# Band gap, density and lattice parameter a of crystals of space group P-6m2 that contain chlorine

This table holds calculated values of the band gap, density and lattice parameter a for 7 crystals of space group P-6m2 that contain chlorine. The calculations were done in CP2K 2026.2 at the rev-vdW-DF2 level.

| crystal | band gap (eV) | density (g/cm³) | a (Å) |
|---|---|---|---|
| Ba2TlPCl2 | 0.49 | 4.571 | 4.4987 |
| In2PCl | 0.62 | 3.559 | 4.2149 |
| Ga2PCl | 0.65 | 2.927 | 3.8686 |
| ScNbN2Cl2 | 0.00 | 3.880 | 3.3922 |
| YTaP2Cl2 | 0.00 | 5.425 | 3.2121 |
| TaBiP2Cl2 | 0.00 | 6.836 | 3.1766 |
| ScTaP2Cl2 | 0.00 | 5.176 | 3.1195 |

For the lattice parameter a, the two extremes are Ba2TlPCl2, at 4.4987 Å, and ScTaP2Cl2, at 3.1195 Å. There is a general tendency for the band gap to be larger in crystals whose lattice parameter a is larger. Not every pair follows this. Although Ba2TlPCl2 has a larger lattice parameter a than Ga2PCl (4.4987 Å against 3.8686 Å), its band gap is smaller (0.49 eV against 0.65 eV). The 3 crystals that contain tantalum have a mean lattice parameter a of 3.1694 Å, while the others have a mean of 3.9936 Å.

Whether every one of these crystals can be made is not something these calculations can answer. Some exist only as calculated structures.